Computed band gap and effective electron mass of selected crystals of three elements

For 10 crystals of three elements, the band gap and effective electron mass given here were calculated with PBE+D3, using SIESTA 5.4.2. The crystal structures had been relaxed with PBE+D3(BJ) before these calculations.

```
crystal	structure	band gap (eV)	electron mass (mₑ)
Ge2AsP	Cm	0.346	0.132
Ga3InSe4	Cm	0.628	0.096
SnSeS	P3m1	0.738	0.313
Ga8Se7S	P3m1	0.896	0.129
Hg3SeS2	C2	0.928	0.536
PbGeO3	Cmcm	1.584	0.606
CaCdI4	P2/m	2.339	0.596
AlAgCl4	C2/m	3.125	0.389
AlB5N6	P-62m	3.743	0.992
AlH3O3	P2_1/c	5.608	0.432
```

Of all entries, Ge2AsP has the smallest band gap at 0.346 eV, and AlH3O3 the largest at 5.608 eV. The effective electron mass and the band gap tend to rise together: a larger effective electron mass usually comes with a larger band gap. PbGeO3 goes against this trend. Its effective electron mass is larger than that of AlH3O3, 0.606 mₑ against 0.432 mₑ. Yet its band gap is smaller, 1.584 eV against 5.608 eV.